### Defect formation energy, maximum shift of a host atom and outward shift of the neighbours of potassium vacancies

I calculated the defect formation energy, maximum shift of a host atom and outward shift of the neighbours of 10 potassium vacancies with SevenNet-l3i5, using SevenNet, and the table lists the results.

\begin{tabular}{lrrrrr}
\hline
crystal & crystal structure & defect & defect formation energy (eV) & max. shift of a host atom (Å) & mean outward shift of neighbours (Å) \\
\hline
K3TaNb2O9 & Amm2 & K vacancy (site 2 of 2), cell of 29 atoms & 4.03 & 0.04 & 0.023 \\
K2TaNbO6 & Fm-3m & K vacancy, cell of 29 atoms & 3.98 & 0.05 & 0.018 \\
KMgF3 & cubic perovskite & K vacancy, cell of 39 atoms & 5.28 & 0.06 & 0.057 \\
KAuF4 & I4/mcm & K vacancy, cell of 23 atoms & 5.73 & 0.14 & 0.119 \\
KNa2AuO2 & Pnnm & K vacancy, cell of 23 atoms & 1.76 & 0.16 & 0.138 \\
KNaTiO3 & C2/c & K vacancy, cell of 35 atoms & 3.01 & 0.18 & 0.126 \\
KFeSe2 & C2/c & K vacancy, cell of 31 atoms & 2.19 & 0.20 & 0.055 \\
KAlF4 & P4/mbm & K vacancy, cell of 23 atoms & 5.33 & 0.25 & 0.233 \\
KH3F4 & R-3c & K vacancy, cell of 31 atoms & 6.14 & 0.28 & 0.086 \\
K5Te3 & I4/m & K vacancy (6-fold site), cell of 31 atoms & 1.21 & 0.50 & -0.104 \\
\hline
\end{tabular}

Of the crystals listed, the K vacancy in K5Te3 has the largest maximum shift of a host atom, 0.50 Å, and the K vacancy in K3TaNb2O9 the smallest, 0.04 Å. Knowing the maximum shift of a host atom of a crystal in this table tells little about its outward shift of the neighbours. A mean maximum shift of a host atom of 0.11 Å for the 4 crystals that contain oxygen stands against a mean of 0.24 Å for all others. The defect energies are for neutral defects, with atoms exchanged with the pure elements.